Crystals that contain selenium: effective electron masses

This table collects calculated effective electron masses for 12 crystals that contain selenium. The calculations were carried out in VASP with r2SCAN+D3(BJ). Before these calculations, the structures were relaxed using a different method, PBE+D3(BJ). It should be said that the mean atomic mass is taken from the formula and is not an output of the calculations.

```
crystal     structure  electron mass (mₑ)  mean atomic mass (u)
In4TeSe2S        P3m1               0.106                 97.11
GaIn3Se3S        P3m1               0.128                 85.39
In2SeS          P-3m1               0.137                 85.17
In2SeS            R3m               0.138                 85.17
Ga4TeSeS2        P3m1               0.166                 68.70
Sb2Se3           Pnma               0.182                 96.09
Sb6Te6Se2S         Cm               0.201                112.41
Se2S               C2               0.220                 63.33
Sn2SeS3        Pmc2_1               0.332                 68.76
Sn4SeS7          P3m1               0.362                 64.85
Al4Te2SeS        P31m               0.548                 59.27
Al4Te2SeS          P3               0.558                 59.27
```

- Broadly speaking, the mean atomic mass falls as the effective electron mass rises, though there are some exceptions.
- Sb6Te6Se2S and In2SeS (P-3m1) are a case where the tendency fails, since Sb6Te6Se2S has the larger effective electron mass (0.201 mₑ compared with 0.137 mₑ) but a mean atomic mass that is higher (112.41 u compared with 85.17 u).
- The effective electron mass is largest for Al4Te2SeS (P3), at 0.558 mₑ, and smallest for In4TeSe2S, at 0.106 mₑ.
- Taking the 4 crystals that contain indium on their own gives a mean effective electron mass of 0.127 mₑ, while the rest of the table averages 0.321 mₑ.

This type of calculation does not establish that every crystal listed can be made. Some of them exist only on paper.